# Calculated minimum optical phonon frequency, mean nearest-neighbour distance and Fermi velocity of crystals that contain vanadium

In the table below are the minimum optical phonon frequency, mean nearest-neighbour distance and Fermi velocity of 9 crystals that contain vanadium. These values were not taken from elsewhere but calculated by us with PBEsol in VASP 6.6.1. The column for mean atomic mass is derived from the formulas alone and required no calculation.

```
crystal  structure  min. optical phonon at Γ (cm⁻¹)  mean nearest-neighbour distance (Å)  mean Fermi velocity (×10⁵ m/s)  mean atomic mass (u)
NbVBC         P3m1                            253.4                               1.9699                           5.310                 41.67
TaVCO        P-6m2                             64.0                               2.0451                           3.112                 64.98
TiVCN       P4/mmm                            254.1                               2.0677                           4.922                 31.21
HfVNi2      P4/mmm                             97.1                               2.5314                           2.476                 86.70
NbV         P2_1/m                            116.8                               2.6088                           3.179                 71.92
VW           Fd-3m                            193.2                               2.6518                           5.211                117.39
VPd2          Immm                            141.0                               2.6622                           4.016                 87.93
NbV2W      Heusler                            180.9                               2.6714                           4.688                 94.66
VPt2          Immm                            109.7                               2.6734                           4.663                147.03
```

Looking across the table, the Fermi velocity and the minimum optical phonon frequency mostly move together, so that a higher Fermi velocity usually comes with a higher minimum optical phonon frequency. The comparison between NbVBC and TiVCN runs the other way. Although the Fermi velocity of NbVBC is higher, at 5.310 ×10⁵ m/s against 4.922 ×10⁵ m/s, its minimum optical phonon frequency is lower, at 253.4 cm⁻¹ against 254.1 cm⁻¹. Of all the entries, NbVBC shows the highest Fermi velocity, namely 5.310 ×10⁵ m/s, and HfVNi2 the lowest, namely 2.476 ×10⁵ m/s.